The table lists net spin moment per atom, density of states near the Fermi level and degree of spin polarisation near the Fermi level for 18 crystals that contain manganese, calculated with LAK in VASP. The geometries come from an earlier relaxation with r2SCAN.

| crystal | net moment per atom (μB) | DOS within 0.2 eV of the Fermi level (states/eV per atom) | degree of spin polarisation (%) |
|---|---|---|---|
| Sr2MnMoO6 (Fm-3m) | 0.415 | 0.3 | 7.0 |
| MnFeBi2O6 (R-3) | 0.733 | 0.3 | 34.5 |
| SrMnCuAs2 (I-4m2) | 0.800 | 0.2 | 99.2 |
| SrMnAgAs2 (I-4m2) | 0.803 | 0.3 | 75.8 |
| SrMnAuAs2 (I-4m2) | 0.828 | 0.3 | 61.0 |
| MnPdO2 (R-3m) | 0.971 | 0.4 | 55.5 |
| Mn4AlInB4 (Cmmm) | 1.102 | 0.4 | 55.2 |
| Mn4Al5Ni (P4/mmm) | 1.112 | 0.5 | 14.7 |
| VMnO3 (R3c) | 1.200 | 0.6 | 100.0 |
| Mn4Ga5Ni (P4/mmm) | 1.232 | 0.5 | 6.2 |
| MnRhAs (P-62m) | 1.319 | 0.6 | 28.1 |
| Mn4AsC2Cl (P-6m2) | 1.437 | 0.5 | 21.1 |
| Mn4In5Ni (P4/mmm) | 1.497 | 0.6 | 44.8 |
| Mn5Al4Ga (P4/mmm) | 1.679 | 0.5 | 44.4 |
| ThMn2 (I4/mmm) | 1.989 | 1.0 | 73.9 |
| Mn3Ge (Cu3Au type) | 2.424 | 0.8 | 23.2 |
| Mn2Sb (P4/nmm) | 2.553 | 0.6 | 44.4 |
| Mn3Ge (P6_3/mmc) | 2.683 | 0.7 | 38.9 |

A larger net spin moment per atom tends to go with a higher density of states near the Fermi level. Against this tendency, the net spin moment per atom of Mn5Al4Ga exceeds that of VMnO3 (1.679 μB against 1.200 μB), while its density of states near the Fermi level is lower: 0.5 states/eV per atom against 0.6 states/eV per atom. Another exception: SrMnCuAs2 has a larger net spin moment per atom than Sr2MnMoO6 (0.800 μB against 0.415 μB) and still a lower density of states near the Fermi level (0.2 states/eV per atom against 0.3 states/eV per atom).